# Crystals of two elements and their calculated minimum direct gap, elastic constant C12 and formation energy

The table below gives the minimum direct gap, elastic constant C12 and formation energy of 7 crystals of two elements, as calculated with LDA in SIESTA. The mean atomic mass is not a result of the calculations. It follows directly from the chemical formula.

```
crystal  structure  mean atomic mass (u)  minimum direct gap (eV)  C12 (GPa)  formation energy (eV/atom)
WO3         P4/nmm                    58                     0.39        216                      -2.540
Si3N4       P6_3/m                    20                     4.31        196                      -1.631
ZrO2      fluorite                    41                     3.73        131                      -4.007
MgS       wurtzite                    28                     3.32         53                      -1.595
WO3      ReO3 type                    58                     1.55         46                      -2.518
InTe      P6_3/mmc                   121                     0.24         20                      -0.169
MgI2     CdI2 type                    93                     3.77         15                      -1.517
```

The values of elastic constant C12 lie between 15 GPa, found for MgI2, and 216 GPa, found for WO3 (P4/nmm). In general, a higher formation energy is accompanied by a lower elastic constant C12, though the relation is not strict. An exception is found in WO3 (P4/nmm) and ZrO2. The formation energy of WO3 (P4/nmm) is higher (-2.540 eV/atom against -4.007 eV/atom), but its elastic constant C12, at 216 GPa, is higher than that of ZrO2, at 131 GPa.